Computed maximum lasting d-shell moment and maximum instantaneous d-shell moment for crystals of two elements

For 10 crystals of two elements, the maximum lasting d-shell moment and maximum instantaneous d-shell moment were calculated with PBEsol+DMFT in w2dynamics and are given below. Before these calculations, all structures were relaxed with r2SCAN. DMFT describes the paramagnet at 600 K.

```
crystal   structure  max. lasting moment of a d shell (μB)  max. instantaneous moment of a d shell (μB)
Fe2O3          R-3c                                    4.7                                         4.74
CrBr2        rutile                                    4.0                                         4.06
VGe2         I4/mmm                                    0.2                                         1.90
VIr3     Cu3Au type                                    0.1                                         1.82
NbAu3        P4/mmm                                    0.1                                         1.77
AlRh      CsCl type                                    0.0                                         1.12
Ni2Ir7        P-31m                                    0.1                                         1.07
Al3Ni          Pmmm                                    0.1                                         0.98
NiGe      CsCl type                                    0.0                                         0.96
AlPd3    Cu3Au type                                    0.0                                         0.70
```

In the table, AlPd3 has the smallest maximum instantaneous d-shell moment, 0.70 μB, and Fe2O3 the largest, 4.74 μB. Crystals with a larger maximum instantaneous d-shell moment tend to have a larger maximum lasting d-shell moment as well. Compare AlRh and Al3Ni: maximum instantaneous d-shell moment 1.12 μB and 0.98 μB, maximum lasting d-shell moment 0.0 μB and 0.1 μB. Despite the larger maximum instantaneous d-shell moment, AlRh has the smaller maximum lasting d-shell moment. The 3 crystals that contain aluminium have a mean maximum instantaneous d-shell moment of 0.93 μB. For the others, the mean is 2.33 μB.